I calculated the volume per atom and band gap of 12 crystals that contain tin with AM05+U, using VASP 6.6.1, and put the results in the table below. The mean atomic mass column comes straight from the chemical formula, not from the calculations.

```json
[
  {"crystal": "ZnSnO3", "structure": "Amm2", "volume per atom (Å³)": 16.4, "mean atomic mass (u)": 46.42, "band gap (eV)": 0.80},
  {"crystal": "Ba2MnSnO6", "structure": "P-3m1", "volume per atom (Å³)": 15.4, "mean atomic mass (u)": 54.43, "band gap (eV)": 2.10},
  {"crystal": "BaSrMnSnO6", "structure": "P3m1", "volume per atom (Å³)": 14.9, "mean atomic mass (u)": 49.46, "band gap (eV)": 2.09},
  {"crystal": "Sr2MnSnO6", "structure": "P-3m1", "volume per atom (Å³)": 14.2, "mean atomic mass (u)": 44.49, "band gap (eV)": 2.12},
  {"crystal": "Ba2TiSnO6", "structure": "P4/mmm", "volume per atom (Å³)": 13.6, "mean atomic mass (u)": 53.72, "band gap (eV)": 1.97},
  {"crystal": "Ba2TiSnO6", "structure": "Fm-3m", "volume per atom (Å³)": 13.4, "mean atomic mass (u)": 53.72, "band gap (eV)": 2.91},
  {"crystal": "BaSrTiSnO6", "structure": "F-43m", "volume per atom (Å³)": 13.1, "mean atomic mass (u)": 48.75, "band gap (eV)": 3.07},
  {"crystal": "Sr2TiSnO6", "structure": "Fm-3m", "volume per atom (Å³)": 12.8, "mean atomic mass (u)": 43.78, "band gap (eV)": 3.25},
  {"crystal": "Sr2TiSnO6", "structure": "P4/mmm", "volume per atom (Å³)": 12.8, "mean atomic mass (u)": 43.78, "band gap (eV)": 2.40},
  {"crystal": "Ca2TiSnO6", "structure": "P4/mmm", "volume per atom (Å³)": 12.4, "mean atomic mass (u)": 34.27, "band gap (eV)": 2.37},
  {"crystal": "TiGe2SnO6", "structure": "P4/mmm", "volume per atom (Å³)": 12.3, "mean atomic mass (u)": 40.78, "band gap (eV)": 1.58},
  {"crystal": "SnO2", "structure": "P4_2/mnm", "volume per atom (Å³)": 12.2, "mean atomic mass (u)": 50.24, "band gap (eV)": 0.92}
]
```

For these entries the mean atomic mass and the band gap look unrelated, at least without a clear trend one way or the other.